Below are the distance to the site's neighbours, substitution energy and change in volume per atom for 14 point defects in crystals that contain tin. All values are my own calculations, done with SevenNet-l3i5 in SevenNet.

| crystal | crystal structure | defect | mean distance to neighbours (Å) | substitution energy (eV) | change in volume (%) |
|---|---|---|---|---|---|
| Li2AgSn | F-43m | Au-doped, cell of 32 atoms | 2.8293 | −0.683 | −0.273 |
| SiGeSn2O8 | Cmmm | In-doped, cell of 48 atoms | 2.1392 | 0.815 | 1.786 |
| GeSn | P3m1 | Mn-doped, cell of 32 atoms | 2.4852 | 1.155 | −1.551 |
| Sr2TiSnO6 | I4/m | Ga-doped, cell of 40 atoms | 2.0280 | 0.684 | −1.152 |
| CdSnO3 | R-3 | S-doped, cell of 40 atoms | 2.4487 | 2.502 | 2.547 |
| Sn2SeS3 | Ima2 | Fe-doped, cell of 24 atoms | 2.3398 | 0.493 | −3.063 |
| SiGe2Sn3N8 | Imm2 | Al-doped, cell of 28 atoms | 2.0817 | −2.539 | −1.049 |
| CdCu2SnTe4 | I-42m | Pd-doped, cell of 32 atoms | 2.6351 | −0.230 | 0.077 |
| Sr2SnS4 | Ama2 | Ga-doped, cell of 28 atoms | 2.3227 | −0.072 | −1.456 |
| Si3Ge4Sn | P-43m | Ga-doped, cell of 32 atoms | 2.4956 | −0.088 | −1.239 |
| LaSn3 | Cu3Au type | Sr-doped, cell of 32 atoms | 3.4221 | 0.775 | 0.505 |
| Si7Sn | I-42m | As-doped, cell of 32 atoms | 2.5031 | −0.078 | −1.463 |
| SiGe4SnN8 | I-4 | Al-doped, cell of 28 atoms | 1.8881 | −1.418 | 0.405 |
| Nb3Sn | Pm-3n | Cd-doped, cell of 32 atoms | 3.0152 | 1.191 | 0.059 |

I see no clear relation between distance to the site's neighbours and substitution energy in this table. Taking only the 3 crystals that contain oxygen, I get a mean substitution energy of 1.334 eV, against −0.136 eV for all other entries. Similar distance to the site's neighbours does not mean similar substitution energy here: S-doped CdSnO3 (2.4487 Å, 2.502 eV) and Ga-doped Si3Ge4Sn (2.4956 Å, −0.088 eV). The substitution energy ranges from −2.539 eV for Al-doped SiGe2Sn3N8 to 2.502 eV for S-doped CdSnO3. All defects here are neutral. Energies refer to atoms exchanged with the pure elements.